For 10 films that contain sulfur we ran PBEsol calculations in VASP. The table shows the resulting electron affinity, mean nearest-neighbour distance and band gap.

| crystal | crystal structure | film | electron affinity (eV) | mean nearest-neighbour distance (Å) | band gap (eV) |
|---|---|---|---|---|---|
| Y2SO2(11-20) | P-3m1 | 5.6 Å | 2.14 | 2.2934 | 2.06 |
| SrS(110) | rock salt | 16.9 Å | 2.21 | 2.9233 | 1.93 |
| NaYS2(11-20) | R-3m | 7.9 Å | 2.64 | 2.6455 | 2.39 |
| YTlS2(11-20) | R-3m | 4.0 Å | 2.98 | 2.6747 | 2.43 |
| Mg2SeS(110) | P4/mmm | 10.6 Å | 3.11 | 2.5866 | 2.41 |
| ScInS2(11-20) | – | 7 Å, S at the surface | 4.00 | 2.5113 | 0.99 |
| BiSI(010) | Pnma | 8.3 Å | 4.12 | 2.6881 | 1.92 |
| CdHgTeS(11-20) | R3m | 6.6 Å | 4.38 | 2.5643 | 0.99 |
| Cd2TeS(110) | – | 9 Å, S at the surface | 4.54 | 2.5849 | 0.99 |
| CuSbS2(100) | Pnma | 6.0 Å | 4.77 | 2.3469 | 0.25 |

The largest electron affinity in the table belongs to CuSbS2(100) (4.77 eV). The smallest electron affinity belongs to Y2SO2(11-20) (2.14 eV). Crystals with a larger electron affinity tend to have a smaller band gap, though not in every case. The tendency does not hold for YTlS2(11-20) and Y2SO2(11-20). The electron affinity of YTlS2(11-20) is 2.98 eV and that of Y2SO2(11-20) is 2.14 eV, but the band gap of YTlS2(11-20) (2.43 eV) is larger than that of Y2SO2(11-20) (2.06 eV). Averaged over the 3 crystals that contain yttrium, the electron affinity is 2.59 eV, compared with 3.88 eV for the rest.